The following table presents calculated values of the electron affinity and band gap for 9 sheets that contain sulfur. The calculations were performed in GPAW with HSE06@PBE. The crystal structures used in these calculations had previously been relaxed with PBE+D3(BJ).

| crystal | form | electron affinity (eV) | band gap (eV) |
|---|---|---|---|
| ZrHf2S6 | 4 layers | 4.918 | 1.9 |
| HfS2 | turned 180°, S over Hf | 4.843 | 2.0 |
| AsPS3 | 2 layers | 3.560 | 2.7 |
| MoTeS | 4 layers | 4.765 | 0.5 |
| GeS2 | 2 layers | 3.987 | 2.3 |
| Pd3P2S8 | 3 layers | 4.503 | 2.6 |
| ZrHfSeS3 | 2 layers | 4.839 | 1.6 |
| SiS2 | 2 layers | 2.888 | 4.3 |
| ZnPS3 | single layer | 3.344 | 3.4 |

Among these crystals, the electron affinity is largest for ZrHf2S6 (4.918 eV) and smallest for SiS2 (2.888 eV). A tendency can be observed for the band gap to be smaller in crystals whose electron affinity is larger, though not without exceptions. ZrHf2S6 departs from this tendency: its electron affinity is larger than that of MoTeS (4.918 eV against 4.765 eV), yet its band gap is larger (1.9 eV against 0.5 eV). Separating the 3 crystals that contain hafnium from the remainder gives mean values of the electron affinity of 4.867 eV and 3.841 eV, respectively.